**Elastic constant C33, Poisson's ratio and minimum optical phonon frequency of crystals that contain tellurium**

For 10 crystals that contain tellurium we computed the elastic constant C33, Poisson's ratio and minimum optical phonon frequency with PET-OMat-S+D3(BJ) in UPET 0.3.1, and the results are collected in the table.

| crystal | structure | C33 (GPa) | Poisson's ratio | min. optical phonon at Γ (cm⁻¹) |
|---|---|---|---|---|
| Ga4Te3Se | P3m1 | 20.84 | 0.24 | 18.39 |
| Al8Te4Se3S | P3m1 | 36.52 | 0.25 | 13.21 |
| GaTlTeSe | P-6m2 | 46.26 | 0.26 | 16.70 |
| CdHg4Te5 | I-4m2 | 50.45 | 0.35 | 20.87 |
| Cd4Te2SeS | P-42m | 55.13 | 0.38 | 30.84 |
| As2Te2S | R-3m | 61.74 | 0.28 | 50.54 |
| Mg3TeSeS | P3m1 | 65.58 | 0.37 | 23.10 |
| Mg6Te2Se3S | P3m1 | 66.61 | 0.38 | 20.25 |
| Zn3TeS2 | P3m1 | 121.83 | 0.31 | 39.82 |
| ZnBe3Te2S2 | R3m | 154.84 | 0.25 | 54.80 |

Among these crystals, Al8Te4Se3S has the lowest minimum optical phonon frequency, 13.21 cm⁻¹, while ZnBe3Te2S2 has the highest minimum optical phonon frequency, 54.80 cm⁻¹. A higher minimum optical phonon frequency is usually found in the crystals with a higher elastic constant C33, although not in every case. Compare Mg6Te2Se3S with Cd4Te2SeS. Although Mg6Te2Se3S has a higher elastic constant C33 (66.61 GPa versus 55.13 GPa), its minimum optical phonon frequency is lower (20.25 cm⁻¹ versus 30.84 cm⁻¹).